Computed volume per atom and maximum zone-centre phonon frequency without LO shift for crystals that contain zinc

Each row of the table is one of 12 crystals that contain zinc, and the columns give the volume per atom and maximum zone-centre phonon frequency without LO shift. These values were obtained by calculation with PBE in the unnamed code.

| crystal | structure | volume per atom (Å³) | max. phonon at Γ, no LO shift (cm⁻¹) |
|---|---|---|---|
| Cu2ZnSnSe4 | I-42m | 23.93 | 212.8 |
| Zn3CdSe4 | P3m1 | 25.04 | 222.7 |
| TiZnIr2 | Heusler | 14.37 | 237.2 |
| Zn4GaNi5 | P4/m | 12.16 | 240.0 |
| MgZn3Sb2S | P4/mmm | 24.73 | 271.7 |
| ZnCu2PbS4 | I-4 | 21.32 | 284.6 |
| ZnAg2SnS4 | I-42m | 23.55 | 315.1 |
| Zn3P2 | P4_2/nmc | 18.85 | 342.5 |
| ZnO | zinc blende | 12.31 | 356.7 |
| ZnCuO2 | P-6m2 | 11.44 | 418.9 |
| Zn3CdO4 | P3m1 | 13.36 | 535.3 |
| ZnNi3O4 | Pm-3n | 9.60 | 602.9 |

Scanning the maximum zone-centre phonon frequency without LO shift column, you will find the largest value for ZnNi3O4, at 602.9 cm⁻¹, and the smallest for Cu2ZnSnSe4, at 212.8 cm⁻¹. A crystal with a higher maximum zone-centre phonon frequency without LO shift will, more often than not, have a smaller volume per atom. Zn3P2 and Zn4GaNi5 run against this tendency. Zn3P2 has the higher maximum zone-centre phonon frequency without LO shift of the two (342.5 cm⁻¹ and 240.0 cm⁻¹), while its volume per atom is larger (18.85 Å³ and 12.16 Å³). Group the crystals by whether they contain oxygen. The 4 that do have a mean maximum zone-centre phonon frequency without LO shift of 478.4 cm⁻¹, the others one of 265.8 cm⁻¹.